## Calculated volume per atom, elastic constant C12 and maximum zone-centre phonon frequency without LO shift of crystals of space group P-62m

Table entries give the volume per atom, elastic constant C12 and maximum zone-centre phonon frequency without LO shift for 16 crystals of space group P-62m. These values come from PET-MAD-S 1.6 calculations carried out in UPET.

| crystal | volume per atom (Å³) | C12 (GPa) | max. phonon at Γ, no LO shift (cm⁻¹) |
|---|---|---|---|
| Ta3V7C6 | 10.4 | 170.02 | 626.8 |
| Ta2WN3 | 11.2 | 282.35 | 758.4 |
| ScRuB | 13.0 | 149.79 | 506.7 |
| LuRuB | 14.0 | 184.09 | 472.5 |
| Y3CF5 | 14.4 | 167.58 | 451.0 |
| Ga2InAg3C3 | 16.1 | 80.83 | 696.7 |
| ScIrAs | 16.4 | 105.44 | 268.7 |
| Ti3In3Ir2 | 17.7 | 113.04 | 334.8 |
| Ga2InHg3C3 | 17.8 | 80.85 | 760.6 |
| Na2V3TeS6 | 18.9 | 44.26 | 464.4 |
| ScTa5 | 19.1 | 464.67 | 231.3 |
| CaZrAg2Pb2 | 23.7 | 46.71 | 219.5 |
| NaSrSb | 31.7 | 14.66 | 198.5 |
| Rb5CuSe3 | 40.1 | 16.41 | 181.8 |
| Rb5AgSe3 | 40.8 | 20.57 | 157.6 |
| Rb5AuSe3 | 41.4 | 19.50 | 155.3 |

Crystals with a higher elastic constant C12 tend to have a smaller volume per atom. The tendency does not hold for ScTa5 and ScRuB: ScTa5 has the higher elastic constant C12, 464.67 GPa against 149.79 GPa, but a larger volume per atom, 19.1 Å³ against 13.0 Å³. The series Rb5CuSe3 16.41 GPa, Rb5AgSe3 20.57 GPa, Rb5AuSe3 19.50 GPa shows no steady trend in the elastic constant C12 as one element moves down its group.